Below are the maximum atomic spin moment and density of states near the Fermi level of 11 films with (101) faces. All values come from calculations with PBE in VASP 6.6.1.

\begin{tabular}{lrrrr}
\hline
crystal & crystal structure & film & max. spin moment of an atom (μB) & DOS within 0.2 eV of the Fermi level (states/eV per atom) \\
\hline
Ni2Pd3Pt5(101) & – & 11 Å, Ni at the surface & 0.94 & 1.83 \\
Co2B(101) & I4/mcm & 6.5 Å & 1.30 & 1.22 \\
CoPt(101) & P4/mmm & 10.9 Å & 1.96 & 1.19 \\
FeNi2Ru(101) & – & 8 Å, Ru at the surface & 2.71 & 1.15 \\
LaMn2Si2(101) & I4/mmm & 3.8 Å & 3.02 & 0.83 \\
FeNi(101) & P4/mmm & 12.3 Å & 2.80 & 0.82 \\
SrFe2As2(101) & I4/mmm & 7.5 Å & 2.04 & 0.79 \\
MnGa(101) & – & 9 Å, Ga at the surface & 3.10 & 0.68 \\
KNi2S2(101) & I4/mmm & 3.7 Å & 0.18 & 0.67 \\
CaCo2As2(101) & I4/mmm & 7.5 Å & 0.00 & 0.62 \\
CsMn2P2(101) & I4/mmm & 11.1 Å & 3.00 & 0.56 \\
\hline
\end{tabular}

The highest density of states near the Fermi level in the table belongs to Ni2Pd3Pt5(101) (1.83 states/eV per atom), the lowest to CsMn2P2(101) (0.56 states/eV per atom). In this table, the density of states near the Fermi level and the maximum atomic spin moment show no clear relation. Although the density of states near the Fermi level of MnGa(101) (0.68 states/eV per atom) is close to that of KNi2S2(101) (0.67 states/eV per atom), the maximum atomic spin moments are clearly apart, 3.10 μB and 0.18 μB.